Net spin moments per atom across crystals that contain boron

For 6 crystals that contain boron we calculated the net spin moments per atom with rSCAN in VASP, and the table collects those values. Before these calculations, the crystal structures had already been relaxed with PBEsol. Keep in mind that the mean atomic mass comes from the formula, not from the calculations.

| crystal | structure | mean atomic mass (u) | net moment per atom (μB) |
|---|---|---|---|
| GdCoAgB2 | I-4m2 | 69 | 1.69 |
| AlFe3AuB7 | Pm | 39 | 0.09 |
| CrMoB4 | Immm | 32 | 0.34 |
| GdB6 | Pm-3m | 32 | 0.99 |
| EuB6 | Pm-3m | 31 | 0.98 |
| LaGdB12 | Fm-3m | 30 | 0.49 |

The net spin moment per atom spans from 0.09 μB for AlFe3AuB7 up to 1.69 μB for GdCoAgB2. Knowing the mean atomic mass of a crystal in this table doesn't really tell you much about its net spin moment per atom. Averaged over the 3 crystals that contain gadolinium, the net spin moment per atom is 1.06 μB, while the others come to 0.47 μB.